**Table of shear modulus and bulk modulus for crystals of three elements**

This table covers shear modulus and bulk modulus for 8 crystals of three elements. The numbers come from calculations. They were run in the unnamed plane-wave code with HSE06.

```
crystal   structure  shear modulus (GPa)  bulk modulus (GPa)
ZnWN2      P6_3/mmc                135.9                 297
CdPbSe2      P4/mmm                 28.1                  56
InCuO2         R-3m                 41.0                 139
NbAl5Pt2     I4/mmm                 70.2                 143
Ti2VC3         Immm                225.9                 299
V2CrFe      Heusler                142.6                 261
TiAl5Rh      P4/mmm                 73.0                 125
Zr3C2N       I4/mmm                196.4                 251
```

Ti2VC3 has the highest bulk modulus in the table, at 299 GPa. CdPbSe2 has the lowest, at 56 GPa. The bulk modulus tends to follow the shear modulus. Crystals whose shear modulus is higher mostly have a bulk modulus that is higher. An exception is Zr3C2N compared with ZnWN2. Its shear modulus is higher: 196.4 GPa versus 135.9 GPa. Its bulk modulus is lower: 251 GPa versus 297 GPa.